This table records the density and volume per atom calculated for 11 crystals of space group Cm. VASP was used with PBE throughout. The column of mean atomic mass was derived from the formulas alone.

```
crystal    density (g/cm³)  mean atomic mass (u)  volume per atom (Å³)
RbBr                   3.2                  82.7                  43.3
Sr3HfBi                5.6                 130.1                  38.8
Sb                     5.8                 121.8                  35.1
RbZr2Si3               3.7                  58.7                  26.1
Al5InAs6               4.0                  58.3                  24.4
Mg13Cu3                2.6                  31.7                  20.0
AlIn2B2As              4.9                  58.9                  19.8
Al4Co                  3.3                  33.4                  17.0
Al3Pd                  4.9                  46.8                  16.0
Al4NiPt3              11.0                  94.0                  14.2
Li3H2                  0.6                   4.6                  12.6
```

- The highest density in the table, 11.0 g/cm³, was found for Al4NiPt3. The lowest, 0.6 g/cm³, was found for Li3H2.
- Crystals with a higher density mostly had a higher mean atomic mass as well.
- The tendency did not hold for Al3Pd and RbBr. Al3Pd had a density of 4.9 g/cm³ and a mean atomic mass of 46.8 u, while RbBr had 3.2 g/cm³ and 82.7 u, so the higher density came with the lower mean atomic mass.
- RbBr was less dense than Al3Pd despite its heavier atoms. Its volume per atom of 43.3 Å³, against 16.0 Å³ for Al3Pd, accounted for this.
- Another exception concerned Al4NiPt3 and Sr3HfBi. Although Al4NiPt3 had the higher density, at 11.0 g/cm³ against 5.6 g/cm³, its mean atomic mass was lower, at 94.0 u against 130.1 u for Sr3HfBi.
- For Sr3HfBi the volume per atom was 38.8 Å³, and for Al4NiPt3 it was 14.2 Å³. This difference made Sr3HfBi the less dense of the two, even though its atoms were heavier.